The values below were calculated, not measured. They cover effective electron mass, band gap and effective hole mass for 10 crystals that contain aluminium and were obtained with PBEsol in VASP 6.6.1. Relaxation of the structures had been done with LDA, ahead of the calculations listed here. Unlike the other columns, the mean atomic mass followed directly from the formula.

```
crystal,structure,electron mass (mₑ),band gap (eV),hole mass (mₑ),mean atomic mass (u)
AlGaInAs3,P3m1,0.04,0.31,0.08,72.7
Al4GaIn3As8,Amm2,0.07,0.90,0.14,70.1
AlGaAg2Te4,I-4,0.08,0.77,0.17,102.9
Al2SbAs,R3m,0.11,0.56,0.21,62.7
YSc2Al2N5,Imm2,0.28,0.37,0.39,30.3
Al4AsP3,Amm2,0.30,1.15,0.31,34.5
Al2AsP,R3m,0.31,1.22,0.29,40.0
Al2GaP3,P3m1,0.33,1.38,0.29,36.1
Al2O3,C2/m,0.38,4.70,3.84,20.4
Nb3Al3N8,P-6,0.83,0.52,1.31,33.7
```

Where the effective electron mass was larger, the effective hole mass was mostly larger too. The comparison of Al2GaP3 with YSc2Al2N5 ran the other way. With 0.33 mₑ against 0.28 mₑ, Al2GaP3 had the larger effective electron mass, yet its effective hole mass of 0.29 mₑ was smaller than the 0.39 mₑ of YSc2Al2N5. Of the crystals listed, 4 contain gallium. Their mean effective electron mass was 0.13 mₑ, that of the others 0.37 mₑ. At the top of the range in effective electron mass stood Nb3Al3N8 with 0.83 mₑ, and at the bottom AlGaInAs3 with 0.04 mₑ.